### Table of maximum shift of a host atom, defect formation energy and density of states near the Fermi level for point defects in crystals that contain selenium

The following table covers 10 point defects in crystals that contain selenium and gives their maximum shift of a host atom, defect formation energy and density of states near the Fermi level as calculated with r2SCAN+rVV10 in the unnamed plane-wave code.

```
crystal,crystal structure,defect,max. shift of a host atom (Å),defect formation energy (eV),DOS within 0.4 eV of the Fermi level (states/eV per atom)
TaWSe2S2,P3m1,"W-on-Se antisite (next to 3 W), cell of 24 atoms",0.19,5.59,0.46
NbW3Se8,P-6m2,"W vacancy (site 2 of 2), cell of 35 atoms",0.06,5.13,0.45
W2Mo2Te7Se,Pm,"W vacancy (next to 2 Se, 4 Te and 2 W), cell of 23 atoms",0.60,2.24,0.43
PdSe2,Pa-3,"Pd-on-Se antisite, cell of 24 atoms",0.17,1.75,0.57
MoSnSe2S2,P3m1,"Se-on-Sn antisite (next to 6 Se), cell of 36 atoms",0.35,0.85,0.17
TaW3Te4Se4,P3m1,"Te-on-Se antisite (site 1 of 4), cell of 36 atoms",0.11,0.63,0.21
V2Mo2Te7Se,P3m1,"Te vacancy (site 6 of 7), cell of 35 atoms",1.70,0.40,0.25
VCrP2Se8,C2,"Cr-on-P antisite, cell of 36 atoms",0.17,-0.49,0.20
TiMoSe2S2,P3m1,"Mo interstitial, cell of 25 atoms",2.98,-0.90,0.37
ZrMoSe4,P-6m2,"Zr-on-Mo antisite, cell of 24 atoms",0.09,-1.70,0.39
```

The Mo interstitial in TiMoSe2S2 has the largest maximum shift of a host atom in the table, at 2.98 Å, and the W vacancy in NbW3Se8 the smallest, at 0.06 Å. We see no clear trend linking the maximum shift of a host atom to the density of states near the Fermi level in these data. Splitting the table, the 5 crystals that contain molybdenum give a mean maximum shift of a host atom of 1.14 Å, the remaining ones 0.14 Å.

The energies listed are for neutral defects, with the pure elements as the source and sink of atoms.